All the values in the table below come from calculations, not measurements: r2SCAN in VASP 6.6.1 was used to work out the minimum optical phonon frequency, Poisson's ratio, volume per atom and longitudinal speed of sound of 8 crystals of the Cu3Au type that contain indium.

<table>
<tr><th>crystal</th><th>min. optical phonon at Γ (cm⁻¹)</th><th>Poisson's ratio</th><th>volume per atom (Å³)</th><th>longitudinal speed of sound (km/s)</th></tr>
<tr><td>InPd3</td><td>120.0</td><td>0.38</td><td>16.06</td><td>4.4</td></tr>
<tr><td>InAg3</td><td>89.6</td><td>0.38</td><td>18.40</td><td>3.5</td></tr>
<tr><td>InCu3</td><td>110.5</td><td>0.36</td><td>13.86</td><td>4.5</td></tr>
<tr><td>BaIn3</td><td>24.6</td><td>0.23</td><td>31.16</td><td>3.1</td></tr>
<tr><td>CaIn3</td><td>75.4</td><td>0.27</td><td>25.79</td><td>3.4</td></tr>
<tr><td>YIn3</td><td>90.6</td><td>0.30</td><td>24.61</td><td>3.7</td></tr>
<tr><td>InAu3</td><td>44.6</td><td>0.45</td><td>18.43</td><td>3.1</td></tr>
<tr><td>LaIn3</td><td>68.1</td><td>0.26</td><td>27.10</td><td>3.6</td></tr>
</table>

As a rule, crystals with a higher Poisson's ratio have a smaller volume per atom, though there are exceptions. Compare InAu3 with InCu3. Although InAu3 has the higher Poisson's ratio of the two (0.45 and 0.36), its volume per atom of 18.43 Å³ is larger than the 13.86 Å³ of InCu3. The Poisson's ratio ranges from 0.23 for BaIn3 up to 0.45 for InAu3.